Record of outward shift of the neighbours and defect formation energy for point defects in crystals that contain carbon

Runs in MACE with MACE-MPA-0 gave the outward shift of the neighbours and defect formation energy of the 16 point defects in crystals that contain carbon listed in the table.

| crystal | crystal structure | defect | mean outward shift of neighbours (Å) | defect formation energy (eV) |
|---|---|---|---|---|
| WSiC2 | P3m1 | C-on-W antisite (site 2 of 2), −0.5% biaxial strain in the (0001) plane, cell of 32 atoms | -0.450 | 3.33 |
| Si4GeC | Imm2 | C-on-Si antisite (next to 1 C), cell of 30 atoms | -0.303 | 1.35 |
| Nb2WSi3C6 | P3m1 | C vacancy (site 5 of 6), cell of 47 atoms | -0.216 | 0.34 |
| MoSi3C4 | P3m1 | C vacancy (site 3 of 4), cell of 31 atoms | -0.208 | 0.87 |
| Ti3CN2 | P-3m1 | C-on-N antisite, cell of 24 atoms | -0.017 | 1.70 |
| HfTaAlC | P-3m1 | Al-on-Ta antisite, cell of 32 atoms | -0.014 | 1.95 |
| Re2C | P6_3/mmc | C vacancy, cell of 23 atoms | -0.006 | 0.74 |
| Nb2InC | P6_3/mmc | In vacancy, cell of 31 atoms | 0.004 | 1.84 |
| Nb3CN2 | P-6m2 | N vacancy, cell of 23 atoms | 0.019 | 2.90 |
| Hf2CN | R-3m | N-on-C antisite, cell of 52 atoms | 0.019 | -1.69 |
| Ta2NbWC4 | P3m1 | W vacancy, cell of 31 atoms | 0.055 | 3.07 |
| WMo3C4 | Pmm2 | Mo vacancy (site 1 of 2), cell of 31 atoms | 0.055 | 4.45 |
| TaNbW2C4 | P3m1 | C vacancy (next to 3 Nb and 3 W), cell of 31 atoms | 0.057 | 0.28 |
| ZrHf3CN3 | I4mm | Hf vacancy (next to 2 C and 4 N), cell of 31 atoms | 0.079 | 3.77 |
| Nb2CO | R-3m | Nb vacancy, cell of 27 atoms | 0.092 | 1.02 |
| Zr2CN | P-3m1 | C vacancy (site 1 of 2), cell of 35 atoms | 0.116 | 1.37 |

No clear relation between the outward shift of the neighbours and the defect formation energy was seen in this table. The defect formation energy was highest for the Mo vacancy in WMo3C4 (4.45 eV) and lowest for the N-on-C antisite in Hf2CN (-1.69 eV). The defects were neutral. Their energies were taken with atoms exchanged with the pure elements.